Films that contain aluminium: surface energy, work function and mean nearest-neighbour distance

Calculated surface energy, work function and mean nearest-neighbour distance of 13 films that contain aluminium (PBEsol, VASP 6.6.1).

| crystal | crystal structure | film | surface energy (J/m²) | work function (eV) | mean nearest-neighbour distance (Å) |
|---|---|---|---|---|---|
| Al3Rh(111) | Cu3Au type | 17.7 Å | 0.8 | 4.330 | 2.6346 |
| LiAl3(111) | Cu3Au type | 6.9 Å | 0.9 | 4.092 | 2.8063 |
| Al6In(100) | C2/m | 4.7 Å | 0.9 | 4.130 | 2.7719 |
| Lu2Al2SiGe(100) | Imm2 | 7.9 Å | 1.2 | 3.719 | 2.5875 |
| AlCuAg2(11-20) | P3m1 | 7.1 Å | 1.2 | 4.374 | 2.5457 |
| AlIn3Pt2(010) | Cmmm | 12.5 Å | 1.3 | 4.561 | 2.6197 |
| MnAlGe(001) | P4/nmm | 5.8 Å | 1.4 | 4.712 | 2.5989 |
| AlPd(110) | CsCl type | 4.3 Å | 1.4 | 4.857 | 2.5769 |
| AlNiCu2(11-20) | R-3m | 6.5 Å | 1.6 | 4.523 | 2.4276 |
| Al3CoNiCu(010) | Amm2 | 4.1 Å | 1.8 | 4.795 | 2.4583 |
| MnAlPt(11-20) | P6_3/mmc | 4.3 Å | 1.9 | 4.794 | 2.5725 |
| TaAlSiC(11-20) | R3m | 9.1 Å | 2.1 | 4.119 | 2.1647 |
| Al4CoRh2Ru(110) | P4mm | 4.2 Å | 2.5 | 4.836 | 2.4912 |

Al4CoRh2Ru(110) has the highest surface energy (2.5 J/m²), Al3Rh(111) the lowest surface energy (0.8 J/m²). On the whole, the surface energy is lower where the mean nearest-neighbour distance is larger.

MnAlGe(001) is an exception: its mean nearest-neighbour distance is larger than that of AlCuAg2(11-20) (2.5989 Å against 2.5457 Å), yet its surface energy is higher (1.4 J/m² against 1.2 J/m²). The mean nearest-neighbour distance hardly separates Lu2Al2SiGe(100) (2.5875 Å) from MnAlPt(11-20) (2.5725 Å), while the surface energy does, at 1.2 J/m² and 1.9 J/m².